### Point defects in crystals that contain sulfur: maximum atomic spin moment, outward shift of the neighbours and defect formation energy

We calculate the maximum atomic spin moment, outward shift of the neighbours and defect formation energy of 6 point defects in crystals that contain sulfur. We use rev-vdW-DF2 and run the calculations in VASP 6.6.1. The table below shows the results.

| crystal | crystal structure | defect | max. spin moment of an atom (μB) | mean outward shift of neighbours (Å) | defect formation energy (eV) |
|---|---|---|---|---|---|
| Ni2SbPS6 | P31m | Sb-on-Ni antisite, cell of 30 atoms | 0.48 | 0.349 | 0.9 |
| NiPS3 | C2/m | Ni-on-S antisite (site 2 of 2), cell of 30 atoms | 1.02 | -0.278 | 1.5 |
| Mo2TeSe2S | P3m1 | Mo-on-S antisite, cell of 24 atoms | 1.57 | -0.082 | 5.3 |
| W3MoSe3S5 | Pm | Mo-on-Se antisite (next to 1 Mo and 2 W), cell of 24 atoms | 1.57 | -0.077 | 4.8 |
| MoS2 | P6_3/mmc | Mo-on-S antisite, cell of 24 atoms | 1.64 | -0.060 | 8.3 |
| MoSeS | P-6m2 | Mo-on-S antisite, cell of 24 atoms | 1.66 | -0.056 | 5.2 |

The Sb-on-Ni antisite in Ni2SbPS6 shows the lowest defect formation energy, 0.9 eV. The Mo-on-S antisite in MoS2 shows the highest, 8.3 eV. As a rule, a higher defect formation energy comes with a larger maximum atomic spin moment. The rule is a tendency, not a law. An exception is the Mo-on-S antisite in Mo2TeSe2S against the Mo-on-S antisite in MoSeS. Its defect formation energy is higher (5.3 eV against 5.2 eV), yet its maximum atomic spin moment is smaller (1.57 μB against 1.66 μB).